**Calculated band gap and maximum zone-centre phonon frequency without LO shift of crystals of three elements**

The band gap and maximum zone-centre phonon frequency without LO shift of the 15 crystals of three elements in the following table are calculated values, obtained with optPBE-vdW as implemented in VASP.

| crystal | band gap (eV) | max. phonon at Γ, no LO shift (cm⁻¹) |
|---|---|---|
| InAg2Au (P4/mmm) | 0.0 | 134.5 |
| CsBaBr3 (Pnma) | 4.3 | 144.0 |
| InAuPd2 (P4/mmm) | 0.0 | 168.1 |
| InNi2Au (P4/mmm) | 0.0 | 204.6 |
| Sn3TeSe5 (R3) | 0.2 | 221.1 |
| ZnSnAs2 (I-42d) | 0.0 | 221.3 |
| Sc2TeSe2 (R3m) | 0.5 | 267.8 |
| NaAlTe2 (I-42d) | 2.1 | 315.6 |
| SiSbTe3 (R-3) | 0.5 | 471.9 |
| BaSiO3 (cubic perovskite) | 1.2 | 494.2 |
| HfNbN2 (P6_3/mmc) | 0.0 | 517.6 |
| SiPbO3 (cubic perovskite) | 1.3 | 527.7 |
| SnPb3O6 (R3) | 1.5 | 549.5 |
| ZrHfN2 (P6_3/mmc) | 0.0 | 569.8 |
| CdGeN2 (R-3m) | 0.0 | 854.5 |

The maximum zone-centre phonon frequency without LO shift ranges from 134.5 cm⁻¹ for InAg2Au up to 854.5 cm⁻¹ for CdGeN2. Across these entries, the band gap does not follow the maximum zone-centre phonon frequency without LO shift in any recognizable way. Averaged over the 3 entries that contain nitrogen, the maximum zone-centre phonon frequency without LO shift is 647.3 cm⁻¹, compared with 310.0 cm⁻¹ for the rest.